## Density and formation energy of crystals of space group P6_3/mmc

Using SevenNet 0.13.0 with SevenNet-0, the density and formation energy were calculated for 9 crystals of space group P6_3/mmc. The table shows the results.

| crystal | density (g/cm³) | formation energy (eV/atom) |
|---|---|---|
| Hf2S | 11.039 | -1.03 |
| Hf3Al3C5 | 8.515 | -0.65 |
| Ti2GaFe3 | 6.973 | -0.44 |
| Ba3Nb2PbO9 | 6.060 | -2.62 |
| YInCd2O5 | 5.962 | -1.89 |
| Zr3Al3C5 | 5.067 | -0.59 |
| Ti3Al3C5 | 3.966 | -0.58 |
| Sr3BPO3 | 3.735 | -2.34 |
| Sc3Al | 3.070 | -0.30 |

At the top of the range of formation energy is Sc3Al with -0.30 eV/atom. At the bottom is Ba3Nb2PbO9 with -2.62 eV/atom. Sorting by formation energy does not bring the density into any recognisable order for this set. Grouping the crystals helps here: the 3 that contain oxygen have a mean formation energy of -2.28 eV/atom, the rest a mean of -0.60 eV/atom. The series Ti3Al3C5 -0.58 eV/atom, Zr3Al3C5 -0.59 eV/atom, Hf3Al3C5 -0.65 eV/atom replaces one element by the next in its group, and each step lowers the formation energy.